For each of 8 films with (001) faces that contain molybdenum, the table gives the work function and density of states near the Fermi level as calculated with LDA in GPAW. The geometries come from a prior relaxation carried out with PBEsol.

```
crystal,crystal structure,film,work function (eV),DOS within 0.2 eV of the Fermi level (states/eV per atom)
Mo2C(001),Pbcn,7.8 Å,4.002,0.774
W2Mo(001),I4/mmm,18.9 Å,4.403,0.804
Ag2Pt4Mo3(001),–,"12 Å, Ag at the surface",5.005,0.730
MoP4(001),C2/c,10.8 Å,5.100,0.303
FeCoMoB4(001),–,"12 Å, Fe at the surface",5.119,0.423
CoNiMoB4(001),–,"12 Å, Ni at the surface",5.344,0.265
Co2MoB4(001),–,"12 Å, Co at the surface",5.387,0.401
Pt2Mo(001),–,"12 Å, Pt at the surface",5.736,0.849
```

The work function does not follow the density of states near the Fermi level in any clear way here. Averaged over the 3 crystals that contain boron, the density of states near the Fermi level is 0.363 states/eV per atom. For the rest it is 0.692 states/eV per atom. The density of states near the Fermi level is highest for Pt2Mo(001) (0.849 states/eV per atom) and lowest for CoNiMoB4(001) (0.265 states/eV per atom).